**Band gap and lattice parameter a of crystals of space group P4mm that contain oxygen**

Below are the band gap and lattice parameter a of 11 crystals of space group P4mm that contain oxygen. They were calculated with PBE+rVV10L. The program was VASP 6.6.1.

```
crystal,band gap (eV),a (Å)
CoSbO3,0.00,3.67
Sr2HfTiO6,1.77,4.05
SrTiO3,1.81,3.93
CoAsO3,0.00,3.60
ZrCdBr2O2,1.37,3.70
CoBiO3,0.00,3.71
HfPbO3,2.25,4.13
Sr2ZrTiO6,1.87,4.04
SrZrBr2O2,2.11,3.78
ZrPbBr2O2,1.84,3.77
Sr2TiPbO6,0.58,3.95
```

HfPbO3 has the largest lattice parameter a in the table, at 4.13 Å. CoAsO3 has the smallest, at 3.60 Å. The table shows a tendency. The lattice parameter a mostly grows with the band gap. Compare SrZrBr2O2 with Sr2HfTiO6. The band gap is larger for SrZrBr2O2 (2.11 eV against 1.77 eV). The lattice parameter a is smaller for SrZrBr2O2 (3.78 Å against 4.05 Å). This runs against the tendency. The tendency also fails for ZrPbBr2O2 and Sr2TiPbO6. Here ZrPbBr2O2 has a larger band gap (1.84 eV versus 0.58 eV). Its lattice parameter a, however, is smaller (3.77 Å versus 3.95 Å). Take CoAsO3 3.60 Å, CoSbO3 3.67 Å, CoBiO3 3.71 Å. These crystals differ in one element only, which moves down its group. The lattice parameter a rises every time.